**Formation energy and mean nearest-neighbour distance of crystals of three elements**

We calculated the formation energy and mean nearest-neighbour distance of 15 crystals of three elements with LAK, using VASP 6.6.1, and collected the results in the table. You can get the mean atomic mass from the formula alone, without any calculation of the crystal.

| crystal | structure | formation energy (eV/atom) | mean nearest-neighbour distance (Å) | mean atomic mass (u) |
|---|---|---|---|---|
| TaNbAs2 | Pc | −0.6103 | 2.641 | 105.92 |
| TiPbSe3 | P4mm | −0.8549 | 2.553 | 98.40 |
| Al3RhIr2 | P-3m1 | −1.1017 | 2.599 | 94.72 |
| Nb6AlSn | Pm-3 | −0.2227 | 2.675 | 87.89 |
| ZrHfN2 | P-6m2 | −1.7958 | 2.288 | 74.43 |
| Ti2RuMo | Heusler | −0.3930 | 2.730 | 73.19 |
| Ni2RuGe6 | P-3m1 | −0.0167 | 2.508 | 72.69 |
| Hf3WO8 | C222 | −3.3120 | 2.047 | 70.61 |
| BaMgSi | P4/nmm | −0.3996 | 3.032 | 63.24 |
| CoPtSi4 | P4/mmm | −0.2805 | 2.353 | 61.06 |
| BaTiO3 | P3m1 | −2.8725 | 2.143 | 46.64 |
| Al2SnC2 | P-3m1 | 0.4425 | 2.202 | 39.34 |
| MgTi2O5 | Cmcm | −3.3488 | 1.906 | 25.00 |
| Sc2Si2O7 | C2/m | −3.5027 | 1.711 | 23.46 |
| LiAlO2 | R-3m | −3.0051 | 1.961 | 16.48 |

In most cases a crystal with a higher formation energy than another also has a larger mean nearest-neighbour distance. An exception is Al2SnC2: its formation energy is higher than that of TaNbAs2 (0.4425 eV/atom against −0.6103 eV/atom), yet its mean nearest-neighbour distance is smaller (2.202 Å against 2.641 Å). Ni2RuGe6 and BaMgSi also break the trend. Of the two, Ni2RuGe6 has the higher formation energy, −0.0167 eV/atom compared with −0.3996 eV/atom, yet its mean nearest-neighbour distance, 2.508 Å, is smaller than that of BaMgSi, 3.032 Å. Averaged over the 5 crystals that contain oxygen, the formation energy is −3.2082 eV/atom. The remaining crystals average −0.5233 eV/atom. The formation energy ranges from −3.5027 eV/atom for Sc2Si2O7 up to 0.4425 eV/atom for Al2SnC2.